Calculated minimum direct gaps, crystals that contain zirconium

The minimum direct gaps given here for 15 crystals that contain zirconium came from LDA calculations run in GPAW. All crystal structures came from an earlier relaxation with r2SCAN. No calculation was needed for the mean atomic mass, which followed from the formula.

```json
[
  {"crystal": "BaZr2PbO6", "structure": "Cm", "minimum direct gap (eV)": 3.71, "mean atomic mass (u)": 62},
  {"crystal": "Sr2ZrHfO6", "structure": "P4/mmm", "minimum direct gap (eV)": 3.65, "mean atomic mass (u)": 54},
  {"crystal": "Ba3ZrHf2O9", "structure": "P4/mmm", "minimum direct gap (eV)": 3.42, "mean atomic mass (u)": 67},
  {"crystal": "ZrHf3O8", "structure": "Cmmm", "minimum direct gap (eV)": 3.35, "mean atomic mass (u)": 63},
  {"crystal": "Ba2ZrHfO6", "structure": "Fm-3m", "minimum direct gap (eV)": 3.23, "mean atomic mass (u)": 64},
  {"crystal": "CaZr2PbO6", "structure": "Pmm2", "minimum direct gap (eV)": 3.22, "mean atomic mass (u)": 53},
  {"crystal": "BaCaZr2O6", "structure": "Fm-3m", "minimum direct gap (eV)": 3.14, "mean atomic mass (u)": 46},
  {"crystal": "ZrAl2PbO6", "structure": "R32", "minimum direct gap (eV)": 2.75, "mean atomic mass (u)": 45},
  {"crystal": "PbZrO3", "structure": "Pbam", "minimum direct gap (eV)": 2.68, "mean atomic mass (u)": 69},
  {"crystal": "Zr3SiGe2N8", "structure": "Pm", "minimum direct gap (eV)": 1.98, "mean atomic mass (u)": 40},
  {"crystal": "ZrTeO", "structure": "P4/nmm", "minimum direct gap (eV)": 1.00, "mean atomic mass (u)": 78},
  {"crystal": "ZrSiC2", "structure": "R3m", "minimum direct gap (eV)": 0.97, "mean atomic mass (u)": 36},
  {"crystal": "ZrZnCu2Se4", "structure": "I-42m", "minimum direct gap (eV)": 0.73, "mean atomic mass (u)": 75},
  {"crystal": "ZrSiC2", "structure": "P3m1", "minimum direct gap (eV)": 0.32, "mean atomic mass (u)": 36},
  {"crystal": "ZrGe5Pb4", "structure": "I-4", "minimum direct gap (eV)": 0.19, "mean atomic mass (u)": 128}
]
```

No clear connection between the minimum direct gap and the mean atomic mass appeared in these data. The minimum direct gap was largest for BaZr2PbO6 and smallest for ZrGe5Pb4, with values of 3.71 eV and 0.19 eV. The 10 crystals that contain oxygen had a mean minimum direct gap of 3.02 eV, the others one of 0.84 eV.